## A table of distance to the site's neighbours and change in volume per atom for point defects in crystals that contain cobalt

The table below lists the distance to the site's neighbours and change in volume per atom of 13 point defects in crystals that contain cobalt, all calculated with MACE-MPA-0 in MACE.

```
crystal    crystal structure                                              defect  mean distance to neighbours (Å)  change in volume (%)
Co2Rh                  P-6m2                                            12.5% Au                            2.764                  4.89
Co3Si               P6_3/mmc                          Sb-doped, cell of 24 atoms                            2.573                  3.19
LiCoO2                  R-3m    6.25% Pb, +2% biaxial strain in the (0001) plane                            2.258                  2.82
CoNi3Si8               Pm-3m                          Pt-doped, cell of 24 atoms                            2.482                  2.69
CoNi4Si10               Immm                                              25% Cu                            2.418                  2.11
CoNi2Si6               P-3m1                                              25% Cu                            2.428                  1.75
CoSi               CsCl type                          Ru-doped, cell of 32 atoms                            2.455                  1.67
FeCo               CsCl type                                            12.5% Ru                            2.523                  1.67
Co                       hcp  2.78% Ag, −1.2% biaxial strain in the (0001) plane                            2.529                  1.08
Co3S4                  Fd-3m                                             6.25% P                            2.210                  0.24
TiNbCo4                F-43m                          Ni-doped, cell of 24 atoms                            2.399                  0.11
Y2CoRu3                 R-3m                                            12.5% Hf                            3.081                 -1.31
CaCo2As2              I4/mmm                                              25% Ge                            2.342                 -1.59
```

Between Co3S4 with 6.25% P, at 2.210 Å, and Y2CoRu3 with 12.5% Hf, at 3.081 Å, lie the distances to the site's neighbours of all the other crystals. The distances to the site's neighbours scatter without a clear trend when we order the crystals by change in volume per atom.